The table gives formation energy, density and mean nearest-neighbour distance of 8 crystals that contain sodium. These are calculated values, obtained with PET-MAD-S 1.6 in UPET. Note on the mass column: it is taken from the formula and was not calculated.

```
crystal,formation energy (eV/atom),density (g/cm³),mean atomic mass (u),mean nearest-neighbour distance (Å)
Na2F3 (R-3c),-2.200,2.5,20.6,2.23
KNa2ScF6 (Fm-3m),-3.336,2.3,24.4,2.27
NaHgP (P6_3mc),-0.244,5.5,84.9,2.65
NaSnHBr2 (P4/mmm),-0.722,3.7,60.5,2.68
NaLiAg2Cl4 (Pmm2),-1.356,3.9,48.4,2.70
NaLiGa2Te4 (P-42c),-0.718,4.4,85.0,2.70
Na6SiTe (Pmmm),-0.284,1.6,36.7,2.90
Ba6NaSc (P-6m2),0.201,3.6,111.5,4.09
```

Sorting by formation energy roughly sorts by mean atomic mass too. A higher formation energy mostly means a higher mean atomic mass. Compare Na6SiTe and NaSnHBr2. Formation energy: −0.284 eV/atom and −0.722 eV/atom. Mean atomic mass: 36.7 u and 60.5 u. So Na6SiTe has the higher formation energy but the lower mean atomic mass. The formation energy of Ba6NaSc is the highest in the set (0.201 eV/atom). The formation energy of KNa2ScF6 is the lowest (−3.336 eV/atom).